**A comparison of density of states near the Fermi level and work function in films that contain palladium**

Using VASP 6.6.1 with LDA, the density of states near the Fermi level and work function were calculated for 9 films that contain palladium, and the results are collected in the table below. The crystal structures used here had been relaxed beforehand with a different method, r2SCAN.

\begin{tabular}{lrrrr}
\hline
crystal & crystal structure & film & DOS within 0.2 eV of the Fermi level (states/eV per atom) & work function (eV) \\
\hline
Ba2PdO3(001) & Immm & 6.6 Å & 0.18 & 2.6 \\
LiMgPdSn(110) & F-43m & 6.8 Å & 0.41 & 4.1 \\
InNiPdSb(100) & Pmn2\_1 & 7.3 Å & 0.44 & 4.7 \\
NiPdGe2(100) & Pmn2\_1 & 5.3 Å & 0.45 & 4.7 \\
SrPd2As2(100) & I4/mmm & 6.5 Å & 0.47 & 4.1 \\
PdSn(001) & Pnma & 12.6 Å & 0.48 & 4.5 \\
ThPd2H2(11-20) & P6/mmm & 9.2 Å & 0.48 & 4.2 \\
PdTe(10-10) & NiAs type & 14.4 Å & 0.50 & 5.1 \\
Pd2Pt7(0001) & P-31m & 6.8 Å & 2.50 & 6.1 \\
\hline
\end{tabular}

The density of states near the Fermi level and the work function seem to follow each other: in most cases, a crystal with a higher density of states near the Fermi level also has a larger work function. ThPd2H2(11-20) departs from this tendency: its density of states near the Fermi level is higher than that of InNiPdSb(100) (0.48 states/eV per atom against 0.44 states/eV per atom), yet its work function is smaller (4.2 eV against 4.7 eV). The highest density of states near the Fermi level is found for Pd2Pt7(0001) and the lowest for Ba2PdO3(001), with values of 2.50 states/eV per atom and 0.18 states/eV per atom.